Elastic constant C44 and Young's modulus of crystals of three elements

The table below lists the elastic constant C44 and Young's modulus of 13 crystals of three elements. All values were calculated with r2SCAN in the unnamed plane-wave code.

| crystal | structure | C44 (GPa) | Young's modulus (GPa) |
|---|---|---|---|
| TiAl2Cu | P4/mmm | 106 | 206.71 |
| ZrCdN2 | P3m1 | 25 | 161.73 |
| Al2SbAs | P-4m2 | 48 | 94.95 |
| GePb4Te5 | R-3m | 44 | 70.81 |
| VWGe | I4mm | 63 | 213.95 |
| Sc3ZrN4 | Pm-3m | 176 | 425.15 |
| ZnSiP2 | I-42d | 78 | 148.18 |
| NaMgBi | P4/nmm | 13 | 39.21 |
| Nb2AsP | P-6m2 | 177 | 279.45 |
| TaAgO3 | Fd-3m | 80 | 179.23 |
| CoNiSn2 | P4/mmm | 14 | 45.04 |
| Pb4TeSe3 | R3m | 15 | 41.61 |
| HfTi3C4 | P4/mmm | 184 | 455.68 |

It can be seen that elastic constant C44 and Young's modulus mostly rise together: the crystals with a higher elastic constant C44 usually have a higher Young's modulus. Not all crystals follow the trend, as Al2SbAs and ZrCdN2 show. The elastic constant C44 is higher for Al2SbAs (48 GPa versus 25 GPa), but the Young's modulus of Al2SbAs, 94.95 GPa, is lower than that of ZrCdN2, 161.73 GPa. The lowest Young's modulus in this set, 39.21 GPa, belongs to NaMgBi, and the highest Young's modulus, 455.68 GPa, belongs to HfTi3C4.